Young's modulus and elastic constant C44 in a set of crystals that contain silver

Here are 11 crystals that contain silver. For each one the table gives the Young's modulus and elastic constant C44. These are calculated values, from PET-OMAD-S runs in UPET 0.3.1. Bear in mind that some of these crystals exist only on paper. Calculations of this kind cannot show which ones can be made.

\begin{tabular}{lrrr}
\hline
crystal & structure & Young's modulus (GPa) & C44 (GPa) \\
\hline
AgMo3 & P4/mmm & 154.36 & 86 \\
Cu2AgAu & P4/mmm & 109.93 & 71 \\
Lu4Ag2AuPt & R-3m & 92.67 & 31 \\
Sc2GaAg & P4/mmm & 90.39 & 59 \\
HfAgSn & P-62m & 76.88 & 53 \\
AlAgAu & R3m & 67.40 & 37 \\
TiInAg2 & Heusler & 65.52 & 67 \\
AlAgS2 & I-42d & 51.29 & 20 \\
Mg2AlAgSe4 & I-42m & 43.55 & 20 \\
Cs2InAgI6 & P4/mmm & 24.03 & 6 \\
AgI & zinc blende & 13.45 & 7 \\
\hline
\end{tabular}

Here Young's modulus and elastic constant C44 mostly rise together. A higher Young's modulus usually comes with a higher elastic constant C44. Compare Lu4Ag2AuPt and TiInAg2. Lu4Ag2AuPt has the higher Young's modulus, 92.67 GPa against 65.52 GPa. But its elastic constant C44, 31 GPa, is lower than the 67 GPa of TiInAg2.